## Table of defect formation energy and density of states near the Fermi level for hydrogen interstitials

Calculations with PBEsol in VASP supplied the defect formation energy and density of states near the Fermi level shown below for 11 hydrogen interstitials.

```
crystal   crystal structure                            defect  defect formation energy (eV)  DOS within 0.4 eV of the Fermi level (states/eV per atom)
Si4Ge3C                Amm2  H interstitial, cell of 33 atoms                        -1.301                                                       0.14
Ti2C                  Fd-3m  H interstitial, cell of 25 atoms                        -1.130                                                       0.50
Ta                      bcc  H interstitial, cell of 33 atoms                        -0.476                                                       1.21
VO2                P4_2/mnm  H interstitial, cell of 25 atoms                        -0.335                                                       0.48
Al7Mo                  Pm-3  H interstitial, cell of 33 atoms                        -0.072                                                       0.27
IrMo                   R-3m  H interstitial, cell of 33 atoms                         0.252                                                       0.80
Si3C                   P3m1  H interstitial, cell of 37 atoms                         0.259                                                       0.20
TaWMo4P6               Pmm2  H interstitial, cell of 25 atoms                         0.263                                                       0.39
HfCo2Si2             I4/mmm  H interstitial, cell of 26 atoms                         0.502                                                       0.53
Ti8Si7Ge               C2/m  H interstitial, cell of 33 atoms                         0.503                                                       0.58
AgAu3                  C2/m  H interstitial, cell of 37 atoms                         0.689                                                       0.27
```

The defect formation energy ranges from -1.301 eV for the H interstitial in Si4Ge3C to 0.689 eV for the H interstitial in AgAu3. Within this set, knowing the density of states near the Fermi level of a crystal says little about its defect formation energy. Among the entries, 3 crystals contain carbon. Their mean defect formation energy is -0.724 eV, while that of the others is 0.166 eV.